## Table of net spin moment per atom, density of states near the Fermi level and degree of spin polarisation near the Fermi level for crystals that contain oxygen

Listed below are the net spin moment per atom, density of states near the Fermi level and degree of spin polarisation near the Fermi level of 9 crystals that contain oxygen. All values were obtained from RPBE calculations in SIESTA. All crystal structures were relaxed beforehand with PBEsol.

```
crystal               net moment per atom (μB)  DOS within 0.2 eV of the Fermi level (states/eV per atom)  degree of spin polarisation (%)
Ca2FeCuO4 (P4/mmm)                       0.419                                                      0.334                            55.43
Ba2Fe2S2OF2 (I4/mmm)                     0.877                                                      0.338                            63.47
RuSnPb2O6 (I4/m)                         0.197                                                      0.440                            92.00
VO2 (P4_2/mnm)                           0.333                                                      0.469                            98.56
VRuO3 (R32)                              0.197                                                      0.492                            89.63
LaFe2BiO6 (R32)                          0.660                                                      0.513                            53.45
Ba2Ni2S2OF2 (I4/mmm)                     0.237                                                      0.542                            28.73
Ca2CdNiO6 (P4/mmm)                       0.173                                                      0.666                            63.22
Ca2NiCuO6 (P4/mmm)                       0.151                                                      0.864                            62.03
```

- The density of states near the Fermi level tends to decrease as the net spin moment per atom increases: crystals whose net spin moment per atom is larger mostly have a lower density of states near the Fermi level.
- An exception is LaFe2BiO6: its net spin moment per atom is larger than that of RuSnPb2O6 (0.660 μB against 0.197 μB), yet its density of states near the Fermi level is higher (0.513 states/eV per atom against 0.440 states/eV per atom).
- Of the crystals in the table, Ca2NiCuO6 has the highest density of states near the Fermi level (0.864 states/eV per atom) and Ca2FeCuO4 the lowest density of states near the Fermi level (0.334 states/eV per atom).